For 12 crystals that contain silicon, density and lattice thermal conductivity at 300 K were calculated with PBEsol in the unnamed code. The table sums up what came out. As usual with this kind of calculation, it is not clear that every crystal here can be made. Some exist only on paper.

| crystal | structure | density (g/cm³) | lattice thermal conductivity at 300 K (W/(m K)) |
|---|---|---|---|
| SiC | zinc blende | 3.22 | 451.62 |
| Si3Ge5 | P-43m | 4.29 | 59.04 |
| Si7Ge | Amm2 | 2.75 | 56.70 |
| Ge2SiN4 | R3m | 5.80 | 42.34 |
| Si7Sn | Amm2 | 3.03 | 37.23 |
| SiGeO4 | Pmmm | 5.28 | 34.62 |
| Si5GeSn2 | Cmm2 | 3.97 | 29.50 |
| SiSn3O8 | C2/m | 6.46 | 18.25 |
| SiSn2PbO8 | Cmmm | 7.29 | 11.98 |
| Hf2SiSnO8 | Immm | 7.81 | 11.91 |
| HfSiSn2O8 | Cmmm | 7.14 | 10.45 |
| Lu2Si2O7 | C2/m | 6.26 | 8.87 |

For lattice thermal conductivity at 300 K, the range runs from 8.87 W/(m K) for Lu2Si2O7 up to 451.62 W/(m K) for SiC. Sorting by density mostly sorts by lattice thermal conductivity at 300 K in reverse: crystals with a higher density generally show a lower lattice thermal conductivity at 300 K. Compare Si3Ge5 with Si7Sn: Si3Ge5 has the higher density, 4.29 g/cm³ against 3.03 g/cm³, and still its lattice thermal conductivity at 300 K is higher, 59.04 W/(m K) against 37.23 W/(m K).